**Minimum optical phonon frequency, formation energy and effective electron mass across a set of crystals of three elements**

For this report, 8 crystals of three elements were studied. Their minimum optical phonon frequency, formation energy and effective electron mass, as calculated with RPBE in SIESTA, are shown in the table.

\begin{tabular}{lrrrr}
\hline
crystal & structure & min. optical phonon at Γ (cm⁻¹) & formation energy (eV/atom) & electron mass (mₑ) \\
\hline
BaZrO3 & cubic perovskite & 93 & -3.33 & 0.515 \\
Sc3AlO6 & R3 & 199 & -3.23 & 2.646 \\
ScAlO3 & C2/m & 113 & -3.11 & 1.465 \\
ScAlO3 & R3c & 220 & -3.10 & 3.313 \\
ScInO3 & R32 & 139 & -2.40 & 0.345 \\
InBiF4 & Cmmm & -45 & -2.19 & 0.719 \\
Al2SbAs & P-4m2 & 81 & -0.34 & 0.110 \\
B2PN & P-4m2 & 413 & -0.32 & 0.311 \\
\hline
\end{tabular}

Among these crystals, the minimum optical phonon frequency is highest for B2PN (413 cm⁻¹) and lowest for InBiF4 (-45 cm⁻¹). The effective electron mass and the minimum optical phonon frequency do not seem to be related in any clear way for these crystals.

In the table of phonon frequencies, a negative value stands for an imaginary frequency. An imaginary frequency means that the structure is not stable in this form.